**Mean nearest-neighbour distance and formation energy of crystals of space group P3m1**

For 12 crystals of space group P3m1, the mean nearest-neighbour distance and formation energy were calculated with LDA using GPAW 26.7.0, and the results are given below. The mean atomic mass is taken from the formula rather than from the calculations.

| crystal | mean nearest-neighbour distance (Å) | mean atomic mass (u) | formation energy (eV/atom) |
|---|---|---|---|
| GeSn6C5 | 2.20 | 70.41 | 0.77 |
| Ge2Sn3C | 2.39 | 85.57 | 0.50 |
| Ge3Pb | 2.51 | 106.27 | 0.20 |
| SiGe7Sn4 | 2.52 | 84.28 | 0.09 |
| Al2Co2Ni | 2.32 | 46.10 | -0.27 |
| AlGaInAs3 | 2.46 | 72.72 | -0.31 |
| CuHgO2 | 1.97 | 74.03 | -0.44 |
| NbBiCl | 2.65 | 112.45 | -0.60 |
| MgSnPbS3 | 2.74 | 74.40 | -0.86 |
| YGaN2 | 2.02 | 46.66 | -1.09 |
| AlBN2 | 1.63 | 16.45 | -1.24 |
| Mg8SeS7 | 2.43 | 31.11 | -1.48 |

Where the mean atomic mass is higher, the mean nearest-neighbour distance is mostly larger too. The tendency does not hold for CuHgO2 and Mg8SeS7. Although the mean atomic mass of CuHgO2, 74.03 u, is higher than that of Mg8SeS7, 31.11 u, its mean nearest-neighbour distance of 1.97 Å is smaller than the 2.43 Å of Mg8SeS7.